We calculated the volume per atom and density of 9 crystals of space group P4mm with MACE-MPA-0 in MACE, and the table summarizes the results. Unlike the other columns, the mean atomic mass follows from the chemical formula and needs no calculation.

| crystal | volume per atom (Å³) | mean atomic mass (u) | density (g/cm³) |
|---|---|---|---|
| AlAuTeSe | 23.42 | 107.63 | 7.632 |
| Co3Cu3Pt2 | 12.71 | 94.70 | 12.372 |
| Hf3MoC2N2 | 11.73 | 85.43 | 12.096 |
| MnFeNi3Pd3 | 13.27 | 75.77 | 9.484 |
| Ba2VBiN4 | 18.11 | 73.83 | 6.770 |
| La2Zn4AsPC2 | 18.71 | 66.93 | 5.940 |
| MnFe7Ni5Pt | 11.79 | 66.74 | 9.397 |
| Al4CoRh2Ru | 13.11 | 59.22 | 7.502 |
| ZrGeO3 | 14.65 | 42.37 | 4.803 |

The volume per atom and the density tend to move in opposite directions here: a larger volume per atom usually comes with a lower density. Compare AlAuTeSe with ZrGeO3. Although AlAuTeSe has the larger volume per atom (23.42 Å³ versus 14.65 Å³), its density of 7.632 g/cm³ is higher than the 4.803 g/cm³ of ZrGeO3. Comparing AlAuTeSe with ZrGeO3, the heavier atoms of AlAuTeSe (107.63 u on average, against 42.37 u) explain why it is denser despite its larger volume per atom. The volume per atom ranges from 11.73 Å³ for Hf3MoC2N2 to 23.42 Å³ for AlAuTeSe.